## Computed minimum direct gap and ionisation energy for a set of films that contain sulfur

The table below lists the minimum direct gap and ionisation energy of 12 films that contain sulfur, as calculated with PBE in VASP 6.6.1.

```
crystal           crystal structure    film  minimum direct gap (eV)  ionisation energy (eV)
CuAsS(100)                     Pnma   5.7 Å                     0.19                   4.466
Ge3TeSeS(010)                    Cm  10.0 Å                     0.73                   4.979
Pb2SeS(110)                    P4mm  18.4 Å                     1.02                   4.521
MgHg2SeS2(11-20)               P3m1   8.5 Å                     1.24                   5.854
Zn5TeS4(100)                  I-4m2   6.0 Å                     1.34                   5.042
Cd2SeS(11-20)                   R3m   8.6 Å                     1.50                   5.869
Cs2S3(100)                   Cmc2_1   7.8 Å                     1.72                   4.134
Na2LaLuS4(010)                 C2/m   6.1 Å                     1.87                   4.490
ZnCdHgS3(11-20)                P3m1   4.1 Å                     1.90                   5.917
AlInS3(10-10)                   R-3   3.7 Å                     1.95                   6.350
MgCdSeS(11-20)                 P3m1   8.4 Å                     2.13                   6.058
MgZnSeS(11-20)                 P3m1   8.1 Å                     2.59                   6.164
```

Comparing the columns shows that a higher ionisation energy mostly accompanies a larger minimum direct gap, even if the pattern has exceptions. One exception is Cs2S3(100) compared with Ge3TeSeS(010). Although the minimum direct gap of Cs2S3(100) is larger, at 1.72 eV against 0.73 eV, its ionisation energy of 4.134 eV is lower than the 4.979 eV of Ge3TeSeS(010). The comparison of Na2LaLuS4(010) with MgHg2SeS2(11-20) gives another exception. Although the minimum direct gap of Na2LaLuS4(010) is larger at 1.87 eV, against 1.24 eV for MgHg2SeS2(11-20), its ionisation energy of 4.490 eV is lower than the 5.854 eV found for MgHg2SeS2(11-20).